**Crystals of space group C222 that contain arsenic: band gap, volume per atom and density**

The data cover 11 crystals of space group C222 that contain arsenic. Their band gap, volume per atom and density were computed in VASP at the PBEsol level. The mean atomic mass is not a result of the calculations. It follows from the formula.

```
crystal,band gap (eV),volume per atom (Å³),mean atomic mass (u),density (g/cm³)
In6AsP5,0.407,25.8,76.6,4.92
Al6BiSbAs4,0.849,25.3,66.0,4.34
Al4GaInAs6,1.143,23.7,61.8,4.34
Al6SbAs4P,1.075,23.4,51.2,3.63
Al2Ga4As5P,1.048,22.3,61.5,4.58
Al3AsP2,1.213,21.2,36.3,2.84
Al6AsP5,1.322,20.9,32.6,2.60
Ga6AsP5,1.362,20.5,54.0,4.38
YScTa2Ga4As4,0.000,17.2,89.5,8.65
Ta3Si4As2,0.000,14.9,89.4,9.97
V3Si4As2,0.000,13.1,46.1,5.85
```

A higher density tends to go with a smaller band gap. The rule does not hold for every pair. Against the trend, the band gap of Ga6AsP5 is larger than that of Al6SbAs4P, at 1.362 eV against 1.075 eV. This holds although the density of Ga6AsP5 is higher, at 4.38 g/cm³ against 3.63 g/cm³. Split the table by whether the crystals contain aluminium. The 6 that do have a mean band gap of 1.108 eV. The others average 0.354 eV. Consider the series Al6AsP5 1.322 eV, Ga6AsP5 1.362 eV, In6AsP5 0.407 eV. One element moves down its group, but the band gap shows no steady trend.